This table contains ionisation energy, mean nearest-neighbour distance, surface energy and minimum direct gap of 8 films with (110) faces. The values come from LDA calculations run in CP2K 2026.2.

```
crystal       crystal structure    film  ionisation energy (eV)  mean nearest-neighbour distance (Å)  surface energy (J/m²)  minimum direct gap (eV)
PbS(110)              rock salt   8.3 Å                     4.7                                2.683                   0.45                      1.1
AlSb(110)           zinc blende  11.0 Å                     5.0                                2.628                   0.73                      1.2
InN(110)            zinc blende   3.6 Å                     5.8                                2.042                   1.39                      1.2
Ga3AsN2(110)             Cmc2_1  10.3 Å                     5.6                                2.002                   1.05                      1.4
CdSe(110)           zinc blende   6.5 Å                     5.7                                2.577                   0.46                      1.4
GaN(110)            zinc blende   9.7 Å                     6.1                                1.896                   2.15                      1.7
TiO2(110)              I4_1/amd   4.0 Å                     6.3                                1.812                   1.88                      1.8
MgZnO2(110)              P4/mmm   8.6 Å                     4.7                                2.101                   1.05                      2.7
```

Where the mean nearest-neighbour distance is larger, the ionisation energy is usually lower. The tendency does not hold for AlSb(110) compared with MgZnO2(110). With mean nearest-neighbour distance values of 2.628 Å and 2.101 Å, their ionisation energies are 5.0 eV and 4.7 eV, so the ionisation energy of AlSb(110) is higher. Mean ionisation energy: 5.8 eV for the 3 crystals that contain nitrogen, 5.3 eV for the remaining ones.